Band gap, effective electron mass and mean nearest-neighbour distance for a set of crystals that contain oxygen

This table gives calculated values of the band gap, effective electron mass and mean nearest-neighbour distance for 17 crystals that contain oxygen. All values come from PBEsol calculations run in the unnamed plane-wave code.

| crystal | structure | band gap (eV) | electron mass (mₑ) | mean nearest-neighbour distance (Å) |
|---|---|---|---|---|
| Li4Zn2SiGeO8 | Pm | 3.462 | 0.417 | 1.80 |
| Zr3GeO8 | Cmmm | 2.312 | 0.693 | 1.99 |
| LiTa2CuO6 | R-3 | 0.966 | 0.610 | 1.98 |
| K2TaSbO6 | P4/mmm | 0.706 | 0.237 | 2.15 |
| ZrTi2Pb3O9 | P4mm | 1.629 | 0.816 | 2.04 |
| NaHO | R3m | 3.403 | 0.432 | 1.39 |
| Hf2GeO6 | Immm | 0.782 | 0.502 | 2.11 |
| BaCaSn2O6 | P4/mmm | 1.274 | 0.194 | 2.19 |
| Ca2ZrHfO6 | P4/mmm | 3.420 | 0.502 | 2.21 |
| SnSiO4 | I-4 | 3.285 | 0.600 | 1.68 |
| Sr5Ta2Nb2O15 | P-3m1 | 3.114 | 0.708 | 2.05 |
| Mg3Zn5O8 | P3m1 | 1.268 | 0.229 | 1.97 |
| RbScSeO | Pmm2 | 0.554 | 0.417 | 2.34 |
| Al2O3 | Pna2_1 | 4.946 | 0.372 | 1.80 |
| LiWSbO6 | Imma | 2.830 | 1.027 | 1.98 |
| LuY3O6 | Cm | 4.148 | 0.794 | 2.23 |
| SrCaHf2O6 | P4/mmm | 3.687 | 0.478 | 2.21 |

The band gap and the mean nearest-neighbour distance vary here without any evident relation to each other. Compare NaHO and Ca2ZrHfO6. Their band gap is almost equal, at 3.403 eV and 3.420 eV, while the mean nearest-neighbour distance is 1.39 Å for NaHO and 2.21 Å for Ca2ZrHfO6. The band gap ranges from 0.554 eV for RbScSeO to 4.946 eV for Al2O3.